## Summary of elastic constant C13, mean nearest-neighbour distance, elastic constant C12 and elastic constant C33 across crystals of two elements

This table holds elastic constant C13, mean nearest-neighbour distance, elastic constant C12 and elastic constant C33 of 6 crystals of two elements, each computed with PET-MAD-S 1.6 using UPET.

| crystal | structure | C13 (GPa) | mean nearest-neighbour distance (Å) | C12 (GPa) | C33 (GPa) |
|---|---|---|---|---|---|
| ZrO2 | I4_1/amd | 136.32 | 2.075 | 114.06 | 212.5 |
| CuAu6 | R-3m | 101.66 | 2.800 | 108.97 | 160.6 |
| Al7Tl | R-3m | 44.93 | 2.821 | 59.17 | 107.3 |
| Si7Ge3 | R3m | 40.23 | 2.370 | 49.07 | 166.2 |
| AlAs | wurtzite | 31.11 | 2.458 | 46.61 | 147.6 |
| GaPb4 | I4/mmm | 41.12 | 3.322 | 36.26 | 52.2 |

- Of all entries, GaPb4 has the largest mean nearest-neighbour distance at 3.322 Å, while ZrO2 has the smallest at 2.075 Å.
- Where the mean nearest-neighbour distance is larger, the elastic constant C33 is lower in most cases.
- Not every pair follows this. For CuAu6 the mean nearest-neighbour distance is 2.800 Å, for AlAs it is 2.458 Å, yet the elastic constant C33 of CuAu6, at 160.6 GPa, is higher than the 147.6 GPa of AlAs.